Formation energy and mean nearest-neighbour distance of crystals that contain aluminium

Below are calculated values of formation energy and mean nearest-neighbour distance for 15 crystals that contain aluminium. The calculations used MACE-MPA-0 in MACE.

| crystal | structure | formation energy (eV/atom) | mean nearest-neighbour distance (Å) |
|---|---|---|---|
| Al8NiRhIr2 | C222 | −0.63 | 2.52 |
| Al4Ni | R-3m | −0.18 | 2.61 |
| YAlO3 | Cc | −3.35 | 1.84 |
| AlCoRh | P3m1 | −0.27 | 2.52 |
| AlGaCo2 | P4/mmm | −0.45 | 2.48 |
| AlGaIn2As2N2 | P2 | −0.18 | 2.16 |
| LaAl2 | cubic Laves | −0.50 | 3.04 |
| Al2Ga2Cu7 | P-6m2 | −0.11 | 2.44 |
| Al2RhIr | Heusler | −1.03 | 2.60 |
| AlGa2N3 | Imm2 | −0.84 | 1.92 |
| Al4GaSb5 | Imm2 | −0.17 | 2.69 |
| AlPd | P2_13 | −0.92 | 2.60 |
| Al4InSbAs4 | Imm2 | −0.35 | 2.52 |
| Al3Pd4Ge | R3 | −0.79 | 2.59 |
| Al2GaNi2 | P3m1 | −0.54 | 2.43 |

These data show no clear trend of mean nearest-neighbour distance with formation energy. The highest formation energy here is −0.11 eV/atom, for Al2Ga2Cu7. The lowest is −3.35 eV/atom, for YAlO3.